This entry collects 7 crystals that contain arsenic. For each one, the formation energy, estimated Vickers hardness and bulk modulus were calculated with PBE+D3(BJ), and the runs were done in SIESTA 5.4.2.

\begin{tabular}{lrrrr}
\hline
crystal & structure & formation energy (eV/atom) & estimated Vickers hardness (GPa) & bulk modulus (GPa) \\
\hline
Al4Sb3As & P-43m & -0.1593 & 4.8 & 58 \\
Al2SbAs & P3m1 & -0.2223 & 5.0 & 62 \\
Ga4SbAsP2 & P-42m & -0.2595 & 6.3 & 66 \\
Al4SbAs3 & P-43m & -0.3282 & 5.7 & 68 \\
GaInAsN & I2\_12\_12\_1 & -0.0917 & 5.8 & 86 \\
Al2AsP & R3m & -0.5031 & 6.5 & 78 \\
InBAsP & R3m & 0.1248 & 6.9 & 80 \\
\hline
\end{tabular}

As a rough rule in this set, the higher the estimated Vickers hardness, the higher the bulk modulus, with some pairs breaking the pattern. The trend does not hold for Al2AsP compared with GaInAsN. Although Al2AsP has the higher estimated Vickers hardness, 6.5 GPa against 5.8 GPa, its bulk modulus of 78 GPa is lower than the 86 GPa of GaInAsN. Of all entries, InBAsP has the highest estimated Vickers hardness (6.9 GPa) and Al4Sb3As has the lowest estimated Vickers hardness (4.8 GPa).